Crystals that contain tin: computed volume per atom and maximum zone-centre phonon frequency without LO shift

The volume per atom and maximum zone-centre phonon frequency without LO shift given below were computed for 12 crystals that contain tin at the HSE06 level, with the unnamed plane-wave code used for all runs.

```
crystal  structure  volume per atom (Å³)  max. phonon at Γ, no LO shift (cm⁻¹)
GeSnS4         I-4                 27.13                                 400.2
CdSnSe2     P4/mmm                 24.96                                 118.3
SnS2         Fd-3m                 23.60                                 327.7
GeSnP2       I-42d                 22.53                                 372.9
NiAuSn      I4/mmm                 17.23                                 198.4
AgPd2Sn     P4/mmm                 16.94                                 188.2
AuPd2Sn     P4/mmm                 16.89                                 185.1
CoSn     NiAs type                 16.41                                 240.7
Pd5Sn          R32                 15.62                                 201.5
CuPd2Sn     P4/mmm                 15.54                                 197.7
V6SnPb        Pm-3                 15.04                                 264.8
V6GeSn        Pm-3                 13.99                                 285.0
```

Of all entries, GeSnS4 has the highest maximum zone-centre phonon frequency without LO shift, at 400.2 cm⁻¹, while CdSnSe2 has the lowest maximum zone-centre phonon frequency without LO shift, at 118.3 cm⁻¹. When maximum zone-centre phonon frequency without LO shift is compared with volume per atom, no clear pattern is found for these crystals. The series CuPd2Sn 197.7 cm⁻¹, AgPd2Sn 188.2 cm⁻¹, AuPd2Sn 185.1 cm⁻¹ differs only in one element, taken from successive rows of the same group. The maximum zone-centre phonon frequency without LO shift falls steadily along it. Of the crystals listed, 3 contain germanium. Their mean maximum zone-centre phonon frequency without LO shift is 352.7 cm⁻¹, against 213.6 cm⁻¹ for the remainder.